## Worked example: Poisson's ratio, transverse speed of sound and elastic constant C44 of crystals of three elements

For this exercise we take 10 crystals of three elements and tabulate their Poisson's ratio, transverse speed of sound and elastic constant C44, values that were calculated with PBE+D3(BJ) using CP2K. The mean atomic mass in the table is not a result of the calculations but follows directly from the formula.

| crystal | structure | Poisson's ratio | mean atomic mass (u) | transverse speed of sound (km/s) | C44 (GPa) |
|---|---|---|---|---|---|
| GePb4C3 | P-43m | 0.26 | 117.2 | 2.016 | 44.45 |
| Sr3BiP | Pm-3m | 0.21 | 100.6 | 2.314 | 16.46 |
| RbBiO2 | R-3m | 0.27 | 81.6 | 2.311 | 33.83 |
| BaAlGe | P-6m2 | 0.19 | 79.0 | 2.792 | 36.21 |
| MgCuSn | half-Heusler | 0.24 | 68.9 | 2.728 | 46.85 |
| Ca3PbO | Pm-3m | 0.16 | 68.7 | 3.083 | 52.03 |
| LiAlAg2 | Heusler | 0.30 | 62.4 | 2.428 | 65.71 |
| LiMgSn | half-Heusler | 0.26 | 50.0 | 2.334 | 26.18 |
| Al4As3P | P-43m | 0.26 | 45.5 | 3.567 | 56.44 |
| BPO4 | I-4 | 0.14 | 17.6 | 4.830 | 77.43 |

The elastic constant C44 is highest for BPO4, at 77.43 GPa, and lowest for Sr3BiP, at 16.46 GPa. As a rule, though not without exceptions, a higher elastic constant C44 goes together with a higher transverse speed of sound in this table. A case that runs against it is GePb4C3, whose elastic constant C44 of 44.45 GPa exceeds the 26.18 GPa of LiMgSn, while its transverse speed of sound of 2.016 km/s is lower than the value for LiMgSn, 2.334 km/s.